Table: density, formation energy, density of states near the Fermi level and lattice parameter a of crystals of space group P4/nmm that contain antimony

The table lists density, formation energy, density of states near the Fermi level and lattice parameter a for 13 crystals of space group P4/nmm that contain antimony. All values were calculated with r2SCAN in VASP 6.6.1.

| crystal | density (g/cm³) | formation energy (eV/atom) | DOS within 0.2 eV of the Fermi level (states/eV per atom) | a (Å) |
|---|---|---|---|---|
| ThSb2 | 8.83 | −0.927 | 0.372 | 4.4135 |
| LaPd2Sb2 | 8.61 | −0.966 | 0.347 | 4.6959 |
| Cu2Sb | 8.52 | 0.022 | 0.271 | 4.0006 |
| YPd2Sb2 | 8.20 | −0.781 | 0.466 | 4.4342 |
| Fe2Sb | 7.95 | 0.041 | 0.454 | 4.0202 |
| SrPd2Sb2 | 7.70 | −0.840 | 0.438 | 4.6772 |
| Mn2Sb | 6.94 | −0.144 | 0.596 | 4.0403 |
| ZnSbAsO | 6.78 | −0.525 | 0.100 | 3.8947 |
| SrCu2Sb2 | 6.78 | −0.510 | 0.308 | 4.5661 |
| LiFeSb | 5.75 | −0.267 | 0.468 | 3.9178 |
| NaPbSb | 5.70 | −0.223 | 0.150 | 5.0878 |
| CaFeSbF | 5.26 | −1.779 | 0.462 | 3.8443 |
| NaZnSb | 4.79 | −0.408 | 0.084 | 4.4269 |

NaPbSb has the largest lattice parameter a, at 5.0878 Å. CaFeSbF has the smallest, at 3.8443 Å. Lattice parameter a does not tell us much about density of states near the Fermi level here. There is no clear pattern. The lattice parameter a of ZnSbAsO is 3.8947 Å. For LiFeSb, it is 3.9178 Å, nearly the same. But the density of states near the Fermi level values are 0.100 states/eV per atom and 0.468 states/eV per atom.